Calculations with PBE in GPAW provided the mean nearest-neighbour distance, surface energy and work function for the 7 films with (001) faces that contain indium in the following table.

```
crystal       crystal structure    film  mean nearest-neighbour distance (Å)  surface energy (J/m²)  work function (eV)
In(001)                     fcc   9.5 Å                                3.351                  0.356                3.87
InN(001)              rock salt   7.1 Å                                2.327                  0.758                4.31
GaInBi2(001)           P4_2/nmc  19.7 Å                                3.039                  0.172                4.40
InTe(001)             rock salt   9.4 Å                                3.111                  0.186                4.52
InAs(001)             rock salt  14.4 Å                                2.829                  0.308                4.57
YIn2N3(001)                Immm  10.0 Å                                2.269                  1.894                4.90
InP(001)              rock salt   5.5 Å                                2.682                  0.361                5.04
```

Across the table, surface energy and mean nearest-neighbour distance tend to move in opposite directions: where the surface energy is higher, the mean nearest-neighbour distance is mostly smaller. For In(001) and GaInBi2(001), the tendency is reversed. Although In(001) has the higher surface energy (0.356 J/m² against 0.172 J/m²), its mean nearest-neighbour distance of 3.351 Å is larger than that of GaInBi2(001), 3.039 Å. The surface energy ranges from 0.172 J/m² for GaInBi2(001) to 1.894 J/m² for YIn2N3(001).